## Calculated formation energy and band gap of crystals of four elements

Calculations with PBE+D3(BJ) in ABINIT 10.8.3 gave the formation energy and band gap shown here. The table contains 17 crystals of four elements.

```
crystal	structure	formation energy (eV/atom)	band gap (eV)
Al2B2As3P	P-6m2	0.40	0.000
InB3P2N2	P2_1/m	0.04	0.000
Bi5SbTe5Se	P3m1	-0.21	0.000
GaB3P2N2	P2_1/m	-0.06	0.000
LiTlSO	P4/nmm	-0.66	0.000
SrPbAsI	Pmm2	-0.70	0.194
Sb2TeSeS	Pm	-0.25	0.331
As2IBrO2	P4mm	-0.73	0.363
Al2B2PN3	P-6m2	-0.31	0.833
Al4Te2SeS	P3m1	-0.48	0.916
Bi4S4BrCl3	Pm	-0.78	1.804
Bi2S2BrCl	Pmn2_1	-0.77	1.840
Bi4Br3ClO4	I4mm	-1.29	2.228
Bi2BrClO2	Imma	-1.31	2.303
K2CaH2I2	P4/mmm	-1.11	3.488
InH4NF4	I4/mcm	-1.57	4.116
CaMgBr2Cl2	Cm	-2.14	4.472
```

For the 5 crystals that contain chlorine, the band gap averages 2.529 eV. For all others it averages 0.853 eV. The band gap and the formation energy tend to move in opposite directions. Where the band gap is larger, the formation energy is mostly lower.

Sb2TeSeS and LiTlSO go against this tendency. Sb2TeSeS has the larger band gap of the two (0.331 eV against 0.000 eV). Yet its formation energy is higher (-0.25 eV/atom against -0.66 eV/atom). The comparison of Al2B2PN3 with SrPbAsI gives another counterexample. For band gap, the values are 0.833 eV for Al2B2PN3 and 0.194 eV for SrPbAsI, so the band gap of Al2B2PN3 is larger. For formation energy, the values are -0.31 eV/atom for Al2B2PN3 and -0.70 eV/atom for SrPbAsI, so the formation energy of Al2B2PN3 is higher.